For 15 films that contain oxygen we calculated the electron affinity, ionisation energy, mean nearest-neighbour distance and band gap with r2SCAN in VASP, and the table collects the results.

```json
[
  {"crystal": "LaSO(110)", "crystal structure": "Cmce", "film": "10.7 Å", "electron affinity (eV)": 1.6, "ionisation energy (eV)": 3.8, "mean nearest-neighbour distance (Å)": 2.2167, "band gap (eV)": 2.192},
  {"crystal": "LaLuO3(001)", "crystal structure": "P2_1/m", "film": "13.3 Å", "electron affinity (eV)": 1.0, "ionisation energy (eV)": 4.2, "mean nearest-neighbour distance (Å)": 2.2287, "band gap (eV)": 3.198},
  {"crystal": "Y2O3(010)", "crystal structure": "Pccn", "film": "12.1 Å", "electron affinity (eV)": 1.5, "ionisation energy (eV)": 4.2, "mean nearest-neighbour distance (Å)": 2.1278, "band gap (eV)": 2.667},
  {"crystal": "La2SO2(11-20)", "crystal structure": "P-3m1", "film": "8.0 Å", "electron affinity (eV)": 1.5, "ionisation energy (eV)": 4.4, "mean nearest-neighbour distance (Å)": 2.4231, "band gap (eV)": 2.906},
  {"crystal": "ScInO3(11-20)", "crystal structure": "P3m1", "film": "10.1 Å", "electron affinity (eV)": 2.3, "ionisation energy (eV)": 4.6, "mean nearest-neighbour distance (Å)": 2.0600, "band gap (eV)": 2.211},
  {"crystal": "YCrO3(001)", "crystal structure": "Pnma", "film": "5.2 Å", "electron affinity (eV)": 3.3, "ionisation energy (eV)": 4.7, "mean nearest-neighbour distance (Å)": 1.9818, "band gap (eV)": 1.405},
  {"crystal": "ZrHfO4(010)", "crystal structure": "Pmmn", "film": "5.4 Å", "electron affinity (eV)": 1.9, "ionisation energy (eV)": 4.9, "mean nearest-neighbour distance (Å)": 2.0630, "band gap (eV)": 3.003},
  {"crystal": "Zn2CdO3(110)", "crystal structure": "I4/mmm", "film": "4.5 Å", "electron affinity (eV)": 4.2, "ionisation energy (eV)": 5.1, "mean nearest-neighbour distance (Å)": 2.1224, "band gap (eV)": 0.879},
  {"crystal": "MgZnO2(010)", "crystal structure": "Cm", "film": "4.9 Å", "electron affinity (eV)": 3.2, "ionisation energy (eV)": 5.8, "mean nearest-neighbour distance (Å)": 1.9002, "band gap (eV)": 2.612},
  {"crystal": "NaSbO3(100)", "crystal structure": "Pnma", "film": "8.2 Å", "electron affinity (eV)": 5.0, "ionisation energy (eV)": 6.5, "mean nearest-neighbour distance (Å)": 1.9977, "band gap (eV)": 1.508},
  {"crystal": "SnSiO4(010)", "crystal structure": "P2_12_12", "film": "7.4 Å", "electron affinity (eV)": 5.0, "ionisation energy (eV)": 7.3, "mean nearest-neighbour distance (Å)": 1.7428, "band gap (eV)": 2.252},
  {"crystal": "HfO2(001)", "crystal structure": "Pbca", "film": "5.0 Å", "electron affinity (eV)": 3.9, "ionisation energy (eV)": 7.7, "mean nearest-neighbour distance (Å)": 1.9979, "band gap (eV)": 3.757},
  {"crystal": "ZrGeO4(001)", "crystal structure": "I4_1/a", "film": "7.9 Å", "electron affinity (eV)": 3.3, "ionisation energy (eV)": 7.8, "mean nearest-neighbour distance (Å)": 1.8327, "band gap (eV)": 4.492},
  {"crystal": "HfSnO4(110)", "crystal structure": "I4_1md", "film": "7.2 Å", "electron affinity (eV)": 5.1, "ionisation energy (eV)": 8.1, "mean nearest-neighbour distance (Å)": 1.9981, "band gap (eV)": 2.921},
  {"crystal": "Sc2O3(0001)", "crystal structure": "R-3c", "film": "7.2 Å", "electron affinity (eV)": 3.4, "ionisation energy (eV)": 8.7, "mean nearest-neighbour distance (Å)": 2.0337, "band gap (eV)": 5.374}
]
```

The mean nearest-neighbour distance and the ionisation energy mostly pull in opposite directions here. Where the mean nearest-neighbour distance is larger, the ionisation energy is usually lower. One pair that breaks the pattern is Sc2O3(0001) and MgZnO2(010). The mean nearest-neighbour distance of Sc2O3(0001) is 2.0337 Å and that of MgZnO2(010) is 1.9002 Å, yet the ionisation energy of Sc2O3(0001), 8.7 eV, is higher than the 5.8 eV of MgZnO2(010).